## Quasiparticle mass enhancement and maximum instantaneous d-shell moment computed for a set of crystals that contain vanadium

For this entry we calculated the quasiparticle mass enhancement and maximum instantaneous d-shell moment of 17 crystals that contain vanadium, using PBEsol+DMFT as implemented in w2dynamics 1.1.5 on the bands of Quantum ESPRESSO 7.5. Before these calculations, all structures had been relaxed with r2SCAN. The calculations assume a paramagnet at 600 K. No calculation is needed for the mean atomic mass: it follows from the chemical formula.

```
crystal,structure,mean atomic mass (u),mass enhancement,max. instantaneous moment of a d shell (μB)
VW,Cmmm,117.4,1.20,1.842
ZrVW2N2,Amm2,89.6,1.11,1.799
Ta2VWN4,P3m1,81.6,1.06,1.688
VW2N3,R32,76.8,1.18,1.734
VW3N5,Cm,74.7,1.32,1.770
Hf2NbVN4,Cm,69.6,1.48,1.770
V3Mo2,R-3m,68.9,1.21,1.862
TaNbVN3,P-6,61.1,1.21,1.705
VCu3,P4/mmm,60.4,1.33,2.008
Ti2Ta2VN5,P-6m2,57.9,1.25,1.691
V2InN,P6_3/mmc,57.7,1.38,1.868
TaV3C4,Pm-3m,47.7,1.20,1.744
VMo2N3,R32,47.5,1.18,1.711
VCo2Si2,I4/mmm,45.0,1.62,2.085
BaSr2V3O9,P-3m1,40.6,1.64,1.585
TiV3N4,Pm-3m,32.1,1.77,1.844
MgVN2,P6_3/mmc,25.8,1.61,1.682
```

The mean atomic mass and the quasiparticle mass enhancement mostly move in opposite directions here, with a few crystals out of step. An exception to watch for is Hf2NbVN4. Its mean atomic mass of 69.6 u is above the 47.5 u of VMo2N3, and still its quasiparticle mass enhancement (1.48) is larger than that of VMo2N3 (1.18). The largest quasiparticle mass enhancement belongs to TiV3N4, with 1.77, and the smallest quasiparticle mass enhancement to Ta2VWN4, with 1.06. Averaged over the 5 crystals that contain tungsten, the quasiparticle mass enhancement is 1.17, compared with 1.41 for the remaining ones.